## Minimum direct gaps in crystals of space group C2

The following table contains calculated minimum direct gaps for 16 crystals of space group C2. The calculations used PBEsol as implemented in GPAW. These calculations used structures relaxed in advance with PBE. The mean atomic mass is determined by the formula and requires no calculation.

```
crystal      minimum direct gap (eV)  mean atomic mass (u)
TiSi2O6                          4.2                    22
NaYC2O6                          4.6                    23
LaB3O6                           4.9                    27
ZrSi2O6                          5.3                    27
Si2SnO6                          3.4                    30
LiGaAs2O7                        2.6                    31
TiGe2O6                          4.0                    32
NaGaP2S7                         1.9                    34
HfSi2O6                          5.2                    37
Sb2AsPO8                         3.5                    40
Li2HfWO6                         3.5                    47
Zn2GeP2Br2                       0.6                    61
ZnAl2P2I2                        1.5                    62
Ge2Se3S                          1.9                    69
Zn2GeP2I2                        0.9                    74
In2HgAs2Br2                      1.4                   106
```

ZrSi2O6 has the largest minimum direct gap in the table, 5.3 eV. The smallest value, 0.6 eV, belongs to Zn2GeP2Br2. The table shows a tendency for the mean atomic mass and the minimum direct gap to vary in opposite directions. Contrary to this tendency, the minimum direct gap of HfSi2O6 (5.2 eV) is larger than that of Si2SnO6 (3.4 eV), even though the mean atomic mass of HfSi2O6 (37 u) is higher than that of Si2SnO6 (30 u). Li2HfWO6 and NaGaP2S7 also run counter to the tendency. Although Li2HfWO6 has the higher mean atomic mass, at 47 u compared with 34 u, its minimum direct gap of 3.5 eV is larger than the 1.9 eV of NaGaP2S7. The series TiSi2O6 4.2 eV, ZrSi2O6 5.3 eV, HfSi2O6 5.2 eV replaces one element by heavier members of its group, but the minimum direct gap changes direction along it. The 10 crystals in the table that contain oxygen differ in mean minimum direct gap from the others: 4.1 eV compared with 1.4 eV.